# Mean nearest-neighbour distance and density for a set of crystals of three elements

Calculations with PBE+D3(BJ), carried out in GPAW 26.7.0, give the mean nearest-neighbour distance and density of the 16 crystals of three elements listed below. The mean atomic mass in the table is not a result of the calculations but follows from the formula.

| crystal | mean atomic mass (u) | mean nearest-neighbour distance (Å) | density (g/cm³) |
|---|---|---|---|
| HfTeS (C2/m) | 113 | 2.649 | 7.28 |
| Bi2Se2S (R-3m) | 122 | 2.876 | 7.45 |
| ZrPtSe4 (P-3m1) | 100 | 2.600 | 7.52 |
| CuSnO2 (P4mm) | 54 | 2.037 | 5.93 |
| GePbAs2 (P3m1) | 107 | 2.534 | 6.00 |
| TaAsF8 (Cmmm) | 41 | 1.905 | 4.42 |
| NaGaS2 (P-6m2) | 39 | 2.473 | 2.70 |
| MnReS4 (P-1) | 62 | 2.284 | 6.08 |
| Sb2Te2Se (R-3m) | 116 | 2.981 | 6.50 |
| Zn2SeS (R-3m) | 60 | 2.559 | 5.85 |
| Cu3AuO8 (Amm2) | 43 | 1.928 | 6.50 |
| Ga3Te2Se (Cm) | 91 | 2.525 | 5.36 |
| GeSn3Se8 (C2/m) | 88 | 2.649 | 5.95 |
| ZrMoS4 (P-6m2) | 53 | 2.483 | 4.53 |
| CdCO3 (R-3c) | 34 | 1.499 | 4.90 |
| GaAlP2 (P3m1) | 40 | 2.366 | 3.21 |

A tendency can be seen for the mean atomic mass to be higher in crystals whose density is higher. For Cu3AuO8 and Ga3Te2Se the tendency does not hold. With 6.50 g/cm³, the density of Cu3AuO8 is higher than the 5.36 g/cm³ of Ga3Te2Se, yet its mean atomic mass, 43 u, is lower than 91 u. The lower density of Ga3Te2Se compared with Cu3AuO8, in spite of its heavier atoms, comes from the larger space each atom takes up. With a volume per atom of 28.0 Å³ against 11.0 Å³, the volume term outweighs the mass term. ZrPtSe4 has the highest density in the table, 7.52 g/cm³, and NaGaS2 the lowest density, 2.70 g/cm³. The 3 crystals that contain gallium have a mean density of 3.76 g/cm³, the others one of 6.07 g/cm³. For CuSnO2, the density is 5.93 g/cm³ and the mean atomic mass is 54 u. For GePbAs2, the density is nearly the same at 6.00 g/cm³, while the mean atomic mass is clearly different at 107 u.